For 8 films with (110) faces that contain gold, the work function, density of states near the Fermi level and surface energy were calculated with PBE using VASP 6.6.1, and the results are collected in the table.

| crystal | crystal structure | film | work function (eV) | DOS within 0.2 eV of the Fermi level (states/eV per atom) | surface energy (J/m²) |
|---|---|---|---|---|---|
| La2ZnAu(110) | P4/mmm | 8.0 Å | 3.076 | 1.092 | 0.79 |
| TiZn2Ni2Au(110) | P4mm | 4.2 Å | 4.331 | 0.758 | 1.26 |
| Ni2AuSn(110) | Heusler | 8.8 Å | 4.732 | 0.652 | 0.97 |
| Au(110) | fcc | 13.2 Å | 4.963 | 0.324 | 0.91 |
| ZnAu(110) | CsCl type | 6.7 Å | 4.638 | 0.405 | 0.72 |
| InAuPdPt(110) | Pmm2 | 7.1 Å | 4.812 | 0.345 | 0.85 |
| MnAlAu2(110) | Heusler | 6.8 Å | 4.529 | 0.496 | 0.96 |
| CuAu(110) | P4/mmm | 4.0 Å | 5.005 | 0.336 | 1.09 |

The density of states near the Fermi level and the work function mostly ran in opposite directions: crystals with a higher density of states near the Fermi level generally showed a smaller work function. Comparing Ni2AuSn(110) with ZnAu(110) went against the tendency: the density of states near the Fermi level of Ni2AuSn(110) was higher (0.652 states/eV per atom against 0.405 states/eV per atom), yet its work function was larger (4.732 eV against 4.638 eV).

The 3 crystals that contain zinc had a mean work function of 4.015 eV, against 4.808 eV for the remaining crystals. CuAu(110) gave the largest work function of all the crystals listed (5.005 eV), and La2ZnAu(110) gave the smallest work function (3.076 eV).